The table below lists the minimum direct gap, electron affinity and ionisation energy of 8 films that contain phosphorus, and every value in it was calculated with PW91 in VASP. For these calculations we started from crystal structures that had been relaxed with PBEsol.

\begin{tabular}{lrrrrr}
\hline
crystal & crystal structure & film & minimum direct gap (eV) & electron affinity (eV) & ionisation energy (eV) \\
\hline
Al6SbAs3P2(10-10) & P31m & 12.0 Å & 1.567 & 3.9 & 5.431 \\
AlIn2P3(010) & Imm2 & 18.2 Å & 1.522 & 4.1 & 5.325 \\
GaAlP2(11-20) & R3m & 9.6 Å & 1.494 & 4.6 & 5.575 \\
Al2AsP(11-20) & R3m & 17.7 Å & 1.447 & 4.5 & 5.509 \\
Ga5Sb2As2P(11-20) & R3m & 8.2 Å & 1.079 & 4.0 & 4.832 \\
In3SbAsP(010) & Imm2 & 4.4 Å & 1.002 & 3.8 & 4.801 \\
In3SbP2(100) & I-4m2 & 8.6 Å & 0.718 & 4.0 & 4.722 \\
CaIn2P2(11-20) & P6\_3/mmc & 8.0 Å & 0.584 & 3.6 & 3.962 \\
\hline
\end{tabular}

Reading down the column, we find that the ionisation energy is highest for GaAlP2(11-20), at 5.575 eV, and lowest for CaIn2P2(11-20), at 3.962 eV. As a rule of thumb for this table, a higher ionisation energy mostly comes with a larger minimum direct gap, even if not every pair of crystals follows it.

An exception can be found in GaAlP2(11-20) and Al6SbAs3P2(10-10). With 5.575 eV, GaAlP2(11-20) has a higher ionisation energy than Al6SbAs3P2(10-10) with 5.431 eV, yet its minimum direct gap (1.494 eV) is smaller than the minimum direct gap of Al6SbAs3P2(10-10) (1.567 eV). Likewise, Al2AsP(11-20) and AlIn2P3(010) do not follow the pattern. With 5.509 eV, Al2AsP(11-20) has the higher ionisation energy, compared with 5.325 eV for AlIn2P3(010), and yet the minimum direct gap of Al2AsP(11-20), which is 1.447 eV, is smaller than that of AlIn2P3(010), which is 1.522 eV. It can also help to split the table into groups. The 4 crystals that contain aluminium have a mean ionisation energy of 5.460 eV, while the rest have a mean of 4.579 eV.